## Maximum atomic spin moment and density of states near the Fermi level of sheets that contain vanadium

Here are 9 sheets that contain vanadium, each with its maximum atomic spin moment and density of states near the Fermi level. The numbers come from calculations with r2SCAN, run in VASP. The atomic positions and cells come from an earlier relaxation with PBE+D3(BJ).

| crystal | form | max. spin moment of an atom (μB) | DOS within 0.2 eV of the Fermi level (states/eV per atom) |
|---|---|---|---|
| VMo2Se2S4 | 2 layers | 0.7 | 0.22 |
| VMoTeS3 | 2 layers | 0.9 | 0.36 |
| VS2 | 4 layers | 1.0 | 0.13 |
| VSe2 | 4 layers | 1.2 | 0.43 |
| VSnSeS3 | 2 layers | 1.2 | 0.43 |
| TaVSnS6 | 2 layers | 1.7 | 0.53 |
| ZrVTe2Se2 | 2 layers | 1.7 | 0.34 |
| HfVTe4 | 2 layers | 1.8 | 0.35 |
| ZrHfVTe6 | single layer | 1.8 | 0.34 |

Knowing the density of states near the Fermi level of a crystal here says little about its maximum atomic spin moment. The 5 crystals that contain sulfur have a mean maximum atomic spin moment of 1.1 μB. The others average 1.6 μB.